## Table of formation energy, density and effective electron mass for crystals that contain oxygen

In this exercise we work with 12 crystals that contain oxygen, whose formation energy, density and effective electron mass were computed at the r2SCAN level in the unnamed code.

```
crystal       structure  formation energy (eV/atom)  density (g/cm³)  electron mass (mₑ)
Al2In2S5O            C2                       -1.14             4.26               0.184
NbAlO4           Cmc2_1                       -2.86             4.26               2.395
Sc2ZnO4          spinel                       -3.19             4.38               0.473
Ca2In2O5           Ima2                       -2.38             5.08               0.353
BaSrO4             I422                       -1.88             5.30               0.606
La2YSc3O9        P4/mmm                       -3.56             5.47               0.681
K2TaAsO6          Fm-3m                       -2.17             6.29               0.355
La2LuScO6          P3m1                       -3.64             6.93               1.293
YAl2BiO6          I-42m                       -2.91             7.16               0.313
Bi4S3O3            P2/m                       -0.59             7.82               0.286
La3Lu3Ga2O10       Fmm2                       -3.00             8.13               1.243
BaSn2PbO6        P4/mmm                       -2.00             8.15               0.250
```

Effective electron mass and formation energy tend to move in opposite directions here, a larger effective electron mass mostly coming with a lower formation energy. Against the tendency, BaSrO4 combines a larger effective electron mass than YAl2BiO6 (0.606 mₑ against 0.313 mₑ) with a formation energy that is higher (-1.88 eV/atom against -2.91 eV/atom).

NbAlO4 and Sc2ZnO4 do not follow the tendency either. Here NbAlO4 has the larger effective electron mass, at 2.395 mₑ against 0.473 mₑ for Sc2ZnO4, while its formation energy is higher, with -2.86 eV/atom against -3.19 eV/atom. Of all entries, NbAlO4 shows the largest effective electron mass (2.395 mₑ), while Al2In2S5O shows the smallest (0.184 mₑ).